Below are 19 crystals of space group C222 that contain oxygen with their band gap, lattice parameter b and lattice parameter a, all calculated with PBE using CP2K.

```
crystal    band gap (eV)  b (Å)  a (Å)
Zr2GeO6             4.46  10.20   6.12
TiSn2O6             2.86  10.30   6.01
Ti2NbO6             0.00  10.24   5.83
Ti2SnO6             3.47  10.34   5.79
ZrNb3O8             0.00   9.24   5.78
Ti2GeO6             3.60   9.77   5.71
WGe2O6              0.00  11.91   5.71
ZrHf2TaO8           0.00  10.40   5.66
Nb3VO8              0.00   8.81   5.66
ZrHf2NbO8           0.00  10.49   5.65
ZrHf3O8             4.23  10.61   5.64
Zr2HfTiO8           2.92  10.55   5.60
ZrHf2TiO8           2.95  10.46   5.58
Zr2HfGeO8           3.42  10.56   5.56
Ge2SnO6             2.25   9.88   5.53
ZrGe2O6             3.93  10.32   5.49
ZrTi3O8             2.19  10.06   5.45
ZrTiGe2O8           2.79  10.11   5.38
Si2SnO6             3.18   9.58   5.23
```

Here the band gap does not follow the lattice parameter a in any clear pattern. The lattice parameter a of ZrHf2NbO8, 5.65 Å, is close to that of ZrHf3O8, 5.64 Å. The band gap is not: 0.00 eV for ZrHf2NbO8, 4.23 eV for ZrHf3O8.